Calculations with revTPSS in VASP provided the minimum direct gap and effective hole mass of 6 crystals that contain carbon, which are listed in the table below. The crystal structures used in these calculations had previously been relaxed with PBE.

\begin{tabular}{lrrr}
\hline
crystal & structure & minimum direct gap (eV) & hole mass (mₑ) \\
\hline
VGaC2 & P6\_3mc & 0.746 & 0.5 \\
NbGaC2 & P6\_3mc & 0.969 & 0.8 \\
TiSiC2 & P6\_3mc & 1.003 & 0.7 \\
TaGaC2 & P6\_3mc & 1.104 & 2.8 \\
TiSiC2 & R3m & 1.359 & 1.4 \\
Si3CO8 & Cmmm & 2.050 & 1.4 \\
\hline
\end{tabular}

The table shows a tendency for the effective hole mass to be larger in crystals whose minimum direct gap is larger. Si3CO8 and TaGaC2 run against this tendency. Si3CO8 has the larger minimum direct gap of the two (2.050 eV and 1.104 eV), while its effective hole mass is smaller (1.4 mₑ and 2.8 mₑ).